# Crystals that contain vanadium: mean nearest-neighbour distance and formation energy

Calculations with SevenNet-l3i5 in SevenNet 0.13.0 were performed for 19 crystals that contain vanadium, and the resulting mean nearest-neighbour distance and formation energy are collected in the table below.

| crystal | structure | mean nearest-neighbour distance (Å) | formation energy (eV/atom) |
|---|---|---|---|
| VPb3 | Pm-3n | 3.09 | 0.458 |
| ZrHfVRe3 | P6_3mc | 2.73 | -0.402 |
| NbV2W3 | Cmmm | 2.65 | -0.103 |
| Ti2NbVGe8 | C222 | 2.62 | -0.344 |
| Nb2V2SiGe | P4mm | 2.58 | -0.555 |
| TiVSi | half-Heusler | 2.58 | 0.307 |
| VSbSe4 | Imma | 2.57 | -0.393 |
| Sr2ZrVS6 | P-3m1 | 2.56 | -1.459 |
| La2TiVS6 | Fm-3m | 2.53 | -1.517 |
| Ti2TaVSi8 | C222 | 2.52 | -0.530 |
| NbVAs2Cl2 | P2/m | 2.45 | -0.636 |
| TaV3P4 | Cm | 2.42 | -0.825 |
| VNiSi | half-Heusler | 2.37 | -0.360 |
| Hf2Nb2VC5 | R3m | 2.23 | -0.694 |
| ZrVN2 | P4/mmm | 2.20 | -1.243 |
| NbVN2 | P4/mmm | 2.15 | -0.897 |
| TaNbVN3 | P3m1 | 2.14 | -1.028 |
| TiV2MoN4 | P3m1 | 2.10 | -1.025 |
| V4CrN5 | I4/m | 1.97 | -0.929 |

The mean nearest-neighbour distance ranges from 1.97 Å for V4CrN5 to 3.09 Å for VPb3. A larger mean nearest-neighbour distance tends to go with a higher formation energy in this table. Sr2ZrVS6 and Hf2Nb2VC5 run against this tendency. Although Sr2ZrVS6 has the larger mean nearest-neighbour distance (2.56 Å, compared with 2.23 Å for Hf2Nb2VC5), its formation energy of -1.459 eV/atom is lower than the -0.694 eV/atom of Hf2Nb2VC5. The mean nearest-neighbour distance is nearly the same for Nb2V2SiGe and Sr2ZrVS6, at 2.58 Å and 2.56 Å. Their formation energy, however, is -0.555 eV/atom and -1.459 eV/atom.